# Calculated band gaps for crystals that contain scandium

The table lists band gaps for 6 crystals that contain scandium, calculated with LDA (VWN) in FLEUR MaX-R8.1. Structural relaxation was carried out in advance with PBE, and the values were calculated for those structures. The mean atomic mass depends only on the formula of a crystal and is therefore not part of the calculated results.

| crystal | structure | band gap (eV) | mean atomic mass (u) |
|---|---|---|---|
| Sc2Ag2Sn | P4/mbm | 0.00 | 84.87 |
| Sc3GaN4 | Imma | 0.27 | 32.58 |
| ScInN2 | P3m1 | 1.07 | 46.95 |
| Sc6AlInN8 | P2/m | 0.49 | 32.72 |
| ScAlBi2 | R-3m | 0.00 | 122.47 |
| ScAlAs2 | R-3m | 0.00 | 55.45 |

Separating the table into crystals that contain nitrogen and those that do not gives mean band gaps of 0.61 eV for the 3 in the first group and 0.00 eV for the rest. Crystals with a higher mean atomic mass tend to have a smaller band gap, though not in every case. A departure from this pattern is seen for ScInN2 and Sc3GaN4. Their mean atomic masses are 46.95 u and 32.58 u, so ScInN2 has the higher mean atomic mass, but the band gaps are 1.07 eV and 0.27 eV, so the band gap of ScInN2 is larger.